For 10 point defects in crystals that contain aluminium, the table gives the density of states near the Fermi level, maximum shift of a host atom, defect formation energy and outward shift of the neighbours. These are calculated values, obtained with PBEsol in GPAW.

| crystal | crystal structure | defect | DOS within 0.4 eV of the Fermi level (states/eV per atom) | max. shift of a host atom (Å) | defect formation energy (eV) | mean outward shift of neighbours (Å) |
|---|---|---|---|---|---|---|
| Al5Ga | C2/m | Al-on-Ga antisite, cell of 36 atoms | 0.40 | 0.0 | -0.1 | -0.010 |
| Ti4AlInC2 | P-6m2 | Ti-on-In antisite, −1.5% biaxial strain in the (0001) plane, cell of 32 atoms | 0.55 | 0.0 | 1.0 | -0.006 |
| AlIr3 | Cu3Au type | Al vacancy, cell of 31 atoms | 0.94 | 0.0 | 2.6 | -0.041 |
| Ti2TaAl5 | P4/mmm | Al vacancy (next to 8 Al and 4 Ti), cell of 31 atoms | 0.59 | 0.0 | 2.1 | -0.017 |
| Ti2AlGa | Cmmm | Al vacancy, +0.75% biaxial strain in the (100) plane, cell of 31 atoms | 0.86 | 0.0 | 2.6 | -0.011 |
| AlCuAg | P3m1 | Ag-on-Cu antisite, cell of 27 atoms | 0.31 | 0.1 | 0.0 | 0.045 |
| Al2Pt | antifluorite | Al vacancy, cell of 23 atoms | 0.42 | 0.1 | 1.3 | 0.058 |
| TiAl2Cu | P4/mmm | Cu vacancy, cell of 31 atoms | 0.50 | 0.1 | 0.5 | -0.036 |
| AlFe3 | Fm-3m | Al vacancy, cell of 31 atoms | 0.93 | 0.2 | 2.0 | -0.202 |
| Al3Cu3Ir2 | P3m1 | Ir vacancy (next to 6 Al and 5 Cu), cell of 31 atoms | 0.37 | 0.3 | 1.7 | 0.026 |

The outward shift of the neighbours and the density of states near the Fermi level tend to move in opposite directions: crystals with a larger outward shift of the neighbours usually have a lower density of states near the Fermi level. One exception: the Al vacancy in Ti2AlGa has a larger outward shift of the neighbours than the Cu vacancy in TiAl2Cu (-0.011 Å against -0.036 Å), while its density of states near the Fermi level is higher (0.86 states/eV per atom against 0.50 states/eV per atom). The density of states near the Fermi level ranges from 0.31 states/eV per atom for the Ag-on-Cu antisite in AlCuAg up to 0.94 states/eV per atom for the Al vacancy in AlIr3. Averaged over the 3 crystals that contain copper, the density of states near the Fermi level is 0.39 states/eV per atom, compared with 0.67 states/eV per atom for the remaining crystals. Defect energies are for atoms exchanged with the pure elements, and the defects are neutral.